We calculate the band gaps of 8 crystals of space group P-4m2 that contain silicon with PBE, running VASP 6.6.1, and collect the results in this table. The formula alone fixes the mean atomic mass, so this column is not a calculated result.

```
crystal        mean atomic mass (u)  band gap (eV)
Mn2Al2CoNiSi2                 42.20          0.000
NbSiC2                        36.25          0.000
CrMo5Si2                      73.49          0.000
HfSiGe2                       87.96          0.000
V2Co2SiSn                     61.09          0.524
Li4Ti2SiGeO10                 21.34          3.364
Li4Zr2SiGeO10                 26.16          4.375
Li4Hf2SiGeO10                 35.86          4.514
```

The data show a tendency for the mean atomic mass to fall as the band gap rises, so crystals with a larger band gap mostly show a lower mean atomic mass. The tendency does not hold for V2Co2SiSn and NbSiC2. Although V2Co2SiSn has a larger band gap (0.524 eV, against 0.000 eV for NbSiC2), its mean atomic mass of 61.09 u is higher than the 36.25 u of NbSiC2. One more exception comes from Li4Hf2SiGeO10 and Li4Ti2SiGeO10. Although Li4Hf2SiGeO10 has the larger band gap, 4.514 eV compared with 3.364 eV, its mean atomic mass of 35.86 u is higher than the 21.34 u of Li4Ti2SiGeO10. The 3 crystals that contain oxygen have a mean band gap of 4.084 eV. The others average 0.105 eV.

PBE usually gives band gaps smaller than measured values. Whether all of these crystals can be made lies outside what these calculations show. Some are known only on paper.